Here we collect 9 crystals of three elements together with their bulk modulus, Debye temperature and minimum optical phonon frequency. Every value was calculated with PET-OMAD-S, using UPET.

| crystal | structure | bulk modulus (GPa) | elastic Debye temperature (K) | min. optical phonon at Γ (cm⁻¹) |
|---|---|---|---|---|
| WSb2O6 | Aea2 | 74.7 | 318.2 | 41.12 |
| Al4RuMo | Cmmm | 149.3 | 428.7 | 60.17 |
| WMoO6 | P2_1 | 64.1 | 389.7 | 62.36 |
| LiLaGe | P6_3mc | 50.4 | 277.4 | 73.38 |
| Hf3Ti4N7 | C2/m | 259.9 | 606.0 | 101.95 |
| IrWO4 | Cmmm | 270.6 | 391.0 | 105.66 |
| KLi2Sb | Heusler | 25.8 | 251.7 | 121.39 |
| TaSi3C4 | Cm | 207.5 | 654.3 | 148.66 |
| AlNiCu | Imm2 | 152.3 | 413.4 | 170.27 |

The Debye temperature ranges from 251.7 K for KLi2Sb up to 654.3 K for TaSi3C4. Crystals with a higher bulk modulus mostly have a higher Debye temperature as well. One exception: IrWO4 has a higher bulk modulus than Al4RuMo (270.6 GPa against 149.3 GPa), while its Debye temperature is lower (391.0 K against 428.7 K).